For 12 crystals that contain palladium, the density of states near the Fermi level and Fermi velocity were calculated with r2SCAN using GPAW. The values are given below. The structures used were not relaxed with the present method but had been relaxed earlier with PBEsol. The mean atomic mass in the table is not a result of the calculations but follows directly from the formula.

```
crystal             mean atomic mass (u)  DOS within 0.2 eV of the Fermi level (states/eV per atom)  mean Fermi velocity (×10⁵ m/s)
AuPd3 (Cu3Au type)                   129                                                      1.110                           3.207
PdPt3 (Cmmm)                         173                                                      1.720                           3.376
Fe2CoPd (I4/mmm)                      69                                                      0.821                           3.608
PdPt2 (P-3m1)                        166                                                      1.682                           3.661
NbPd3 (I4/mmm)                       103                                                      0.443                           4.840
HfInPd2 (Heusler)                    127                                                      0.544                           4.851
AuPd (CsCl type)                     152                                                      0.601                           5.131
Al2CuPd (P-3m1)                       56                                                      0.424                           8.678
PdGe (CsCl type)                      90                                                      0.421                           8.707
LiPd2Sn (Heusler)                     85                                                      0.370                           9.303
MgCuPdSn (F-43m)                      78                                                      0.233                          11.636
ZnPd (P4/mmm)                         86                                                      0.201                          12.117
```

Fermi velocity and density of states near the Fermi level run roughly against each other: the crystals with a higher Fermi velocity mostly have a lower density of states near the Fermi level. A counterexample is given by AuPd and NbPd3. Although AuPd has the higher Fermi velocity (5.131 ×10⁵ m/s against 4.840 ×10⁵ m/s), a higher density of states near the Fermi level is obtained for it (0.601 states/eV per atom against 0.443 states/eV per atom). Similar Fermi velocity does not mean similar density of states near the Fermi level here: Fe2CoPd and PdPt2 are at 3.608 ×10⁵ m/s and 3.661 ×10⁵ m/s in Fermi velocity, but at 0.821 states/eV per atom and 1.682 states/eV per atom in density of states near the Fermi level.